### Table of distance to the site's neighbours and change in volume per atom for point defects in crystals that contain nitrogen

Calculations with PET-OMat-S in UPET gave the distance to the site's neighbours and change in volume per atom of 9 point defects in crystals that contain nitrogen, which are collected in the table below.

```
crystal	crystal structure	defect	mean distance to neighbours (Å)	change in volume (%)
Si3N4	P6_3/m	O-doped, cell of 42 atoms	1.814	0.0
AlGa3As2N2	P3m1	Sn-doped, cell of 32 atoms	2.152	2.7
AlN	Cmc2_1	6.25% Cd, +3% biaxial strain in the (10-10) plane	2.218	1.7
ZrTi4N5	Immm	20% O	2.221	0.3
Ti6C5N	P-3m1	16.7% Hf	2.263	4.0
Sc3InN4	I4/mmm	25% C	2.314	2.5
Hf3N4	I-43d	4.17% Mn	2.318	-0.1
AlGa2PN2	Cm	As-doped, cell of 36 atoms	2.335	0.8
GaIn3N4	P3m1	S-doped, cell of 32 atoms	2.407	3.5
```

The change in volume per atom and the distance to the site's neighbours did not appear to be related in any clear way for these crystals. Of the crystals in the table, Ti6C5N with 16.7% Hf had the largest change in volume per atom, at 4.0 %, and Hf3N4 with 4.17% Mn the smallest, at -0.1 %.